## Point defects in crystals that contain gallium: change in volume per atom and substitution energy

The following table contains the change in volume per atom and substitution energy of 11 point defects in crystals that contain gallium. None of the values are measured. They were obtained from calculations with PBE in the unnamed plane-wave code.

```
crystal	crystal structure	defect	change in volume (%)	substitution energy (eV)
Ga2InAs2P	P3m1	Zn-doped, cell of 24 atoms	-2.902	0.056
GaSb	zinc blende	Zn-doped, cell of 32 atoms	-0.720	0.274
GaN	zinc blende	Si-doped, cell of 54 atoms	-0.062	-0.189
Ti4Al3Ga	Pmmm	Nb-doped, cell of 32 atoms	0.218	0.178
GaB5As6	Cm	Se-doped, cell of 36 atoms	0.344	1.484
Ga2SbAs	R3m	S-doped, cell of 28 atoms	0.636	0.196
GaInAsP	R3m	Ge-doped, cell of 28 atoms	1.026	1.559
AlGa2AsP2	P3m1	Se-doped, cell of 24 atoms	1.049	0.373
YGa5Co	P4/mmm	Pd-doped, cell of 28 atoms	2.188	-0.366
Ga4FeAgSe8	C2	Bi-doped, cell of 28 atoms	2.251	1.115
GaInP2	C2/m	Te-doped, cell of 36 atoms	2.352	-0.142
```

For the crystals listed, the substitution energy and the change in volume per atom appear to vary independently of each other. In this set, Ge-doped GaInAsP stands at the top in substitution energy, with 1.559 eV, and Pd-doped YGa5Co at the bottom, with −0.366 eV. Of the crystals listed, 5 contain arsenic. Their mean substitution energy is 0.734 eV, while the mean for all others is 0.145 eV. All defects considered here are neutral. Their energies are given for atoms exchanged with the pure elements.